## A survey of electron affinity, surface energy and net spin moment per atom in films with (11-20) faces that contain tellurium

Below, 6 films with (11-20) faces that contain tellurium are compared by their electron affinity, surface energy and net spin moment per atom, each calculated with PBEsol as implemented in VASP 6.6.1.

```
crystal,crystal structure,film,electron affinity (eV),surface energy (J/m²),net moment per atom (μB)
MnHgTe2(11-20),R3m,4.5 Å,4.400,0.25,1.25
MnHgTeSe(11-20),P3m1,8.8 Å,4.681,0.25,1.25
MnZnTe2(11-20),R3m,6.5 Å,4.549,0.37,1.25
MnCdTe2(11-20),P3m1,4.5 Å,4.198,0.29,1.25
MnCdTeSe(11-20),R3m,4.4 Å,4.150,0.29,1.25
Mn3Cd2Te5(11-20),R3m,4.5 Å,4.263,0.30,1.50
```

Of all entries, MnHgTeSe(11-20) shows the largest electron affinity, 4.681 eV, and MnCdTeSe(11-20) the smallest, 4.150 eV. Knowing the electron affinity of a crystal here tells us little about its surface energy. The mean electron affinity is 4.204 eV among the 3 crystals that contain cadmium and 4.543 eV among the rest.